Density of states near the Fermi level, minimum optical phonon frequency and maximum zone-centre phonon frequency without LO shift of selected crystals of space group P-6m2 that contain nitrogen

Here are density of states near the Fermi level, minimum optical phonon frequency and maximum zone-centre phonon frequency without LO shift of 7 crystals of space group P-6m2 that contain nitrogen. Every number comes from a PBEsol calculation in the unnamed code.

| crystal | DOS within 0.2 eV of the Fermi level (states/eV per atom) | min. optical phonon at Γ (cm⁻¹) | max. phonon at Γ, no LO shift (cm⁻¹) |
|---|---|---|---|
| ZrMo3N4 | 0.437 | 94 | 660.62 |
| HfTaN2 | 0.320 | 117 | 658.97 |
| Ta2VN3 | 0.078 | 134 | 644.49 |
| TiMo3N4 | 0.446 | 132 | 637.25 |
| HfMo3N4 | 0.503 | 80 | 636.91 |
| Ta2NbN3 | 0.060 | 132 | 628.96 |
| W2Mo3N5 | 0.559 | 65 | 497.15 |

Of all entries, Ta2VN3 has the highest minimum optical phonon frequency, at 134 cm⁻¹. W2Mo3N5 has the lowest, at 65 cm⁻¹. Crystals with a higher minimum optical phonon frequency tend to have a lower density of states near the Fermi level, though not without exceptions. Compare TiMo3N4 with HfTaN2: minimum optical phonon frequency 132 cm⁻¹ against 117 cm⁻¹, so TiMo3N4 has the higher minimum optical phonon frequency. Its density of states near the Fermi level, 0.446 states/eV per atom, is still higher than the 0.320 states/eV per atom of HfTaN2. In the series TiMo3N4 132 cm⁻¹, ZrMo3N4 94 cm⁻¹, HfMo3N4 80 cm⁻¹, only one element changes, down a group, and minimum optical phonon frequency decreases each time.